**Minimum optical phonon frequency and volume per atom of crystals that contain thallium**

The following table collects calculated values of the minimum optical phonon frequency and volume per atom for 9 crystals that contain thallium. Each value was obtained with PBE+D3(BJ), as implemented in VASP.

| crystal | structure | min. optical phonon at Γ (cm⁻¹) | volume per atom (Å³) |
|---|---|---|---|
| LiTlSO | P4/nmm | -96.8 | 15.8 |
| TlSbO2 | P4mm | 79.5 | 18.6 |
| GaTlS2 | P3m1 | 20.6 | 24.1 |
| AlTlAsP | P3m1 | 44.5 | 24.9 |
| GaTlSeS | P3m1 | 18.1 | 26.0 |
| GaTlSe2 | P-6m2 | 18.3 | 27.6 |
| GaTlTeSe | R3m | 33.8 | 29.7 |
| LuTlPI | R3m | 47.6 | 30.0 |
| GaTlTeSe | P-6m2 | 15.4 | 30.3 |

The volume per atom does not follow the minimum optical phonon frequency in any evident way. The minimum optical phonon frequency ranges from -96.8 cm⁻¹ for LiTlSO to 79.5 cm⁻¹ for TlSbO2. A mean minimum optical phonon frequency of -19.4 cm⁻¹ is found for the 3 crystals that contain sulfur. The rest of the table gives a mean of 39.9 cm⁻¹. Negative entries in the phonon table are to be read as imaginary frequencies. An imaginary frequency means that the structure cannot remain stable in this form.